# Crystals of space group P3m1: calculated volume per atom and density

For 18 crystals of space group P3m1, the volume per atom and density were obtained from SevenNet-0 calculations in SevenNet and are collected in the following table.

| crystal | volume per atom (Å³) | density (g/cm³) |
|---|---|---|
| MgCdTe2 | 35.40 | 4.60 |
| Ga3Sb2As | 27.86 | 5.24 |
| HfSiSn2O8 | 26.18 | 3.02 |
| AlGaInAs3 | 25.57 | 4.72 |
| TiHgSbN | 23.21 | 6.87 |
| AlInSbN | 22.00 | 5.24 |
| Cu2AsBr | 20.59 | 5.68 |
| GaInAsN | 19.96 | 5.69 |
| Si9Ge2C | 19.27 | 2.95 |
| ScCuS2 | 18.39 | 3.90 |
| LiNbS2 | 16.23 | 4.19 |
| Al2NiCuPt | 14.83 | 8.31 |
| Hf3Nb3Al2C4 | 14.61 | 8.68 |
| TiCrAlC | 12.46 | 4.62 |
| TiSi3C4 | 11.04 | 3.39 |
| YAl4BN6 | 10.95 | 3.69 |
| TiNbCrN3 | 9.88 | 6.58 |
| GaBN2 | 8.70 | 5.18 |

- The largest volume per atom in the table is found for MgCdTe2 (35.40 Å³), and the smallest for GaBN2 (8.70 Å³).
- For the crystals in the table, the volume per atom gives no clear indication of the density.
- Here the density is calculated by dividing the mean atomic mass in u by the volume per atom in Å³ and multiplying the result by 1.6605, which gives the value in g/cm³.